Calculated minimum direct gap, surface energy, mean nearest-neighbour distance and ionisation energy of films with (11-20) faces

The table below lists the minimum direct gap, surface energy, mean nearest-neighbour distance and ionisation energy of 8 films with (11-20) faces, all calculated with PBEsol+D3(BJ) in SIESTA.

| crystal | crystal structure | film | minimum direct gap (eV) | surface energy (J/m²) | mean nearest-neighbour distance (Å) | ionisation energy (eV) |
|---|---|---|---|---|---|---|
| RbLaF4(11-20) | R-3m | 6.2 Å | 5.979 | 0.684 | 2.381 | 6.67 |
| MgHgS2(11-20) | R3m | 4.1 Å | 2.660 | 0.594 | 2.409 | 6.08 |
| MgZnO2(11-20) | P3m1 | 9.8 Å | 2.196 | 1.767 | 1.933 | 5.65 |
| KBiS2(11-20) | R-3m | 8.3 Å | 1.999 | 0.713 | 2.737 | 4.40 |
| Cd2HgS3(11-20) | P3m1 | 6.2 Å | 1.643 | 0.704 | 2.479 | 5.56 |
| Zn2AsBr(11-20) | R3m | 6.1 Å | 1.627 | 0.551 | 2.403 | 5.22 |
| Sr2IN(11-20) | R-3m | 4.0 Å | 1.575 | 0.696 | 2.619 | 2.47 |
| AlInP2(11-20) | R3m | 6.1 Å | 0.579 | 1.119 | 2.397 | 5.37 |

There is a general tendency for the ionisation energy to be higher in crystals whose minimum direct gap is larger. The tendency does not hold for every pair. KBiS2(11-20) has the larger minimum direct gap (1.999 eV against 0.579 eV for AlInP2(11-20)), yet its ionisation energy of 4.40 eV is lower than that of AlInP2(11-20), at 5.37 eV. The minimum direct gap is largest for RbLaF4(11-20), at 5.979 eV, and smallest for AlInP2(11-20), at 0.579 eV.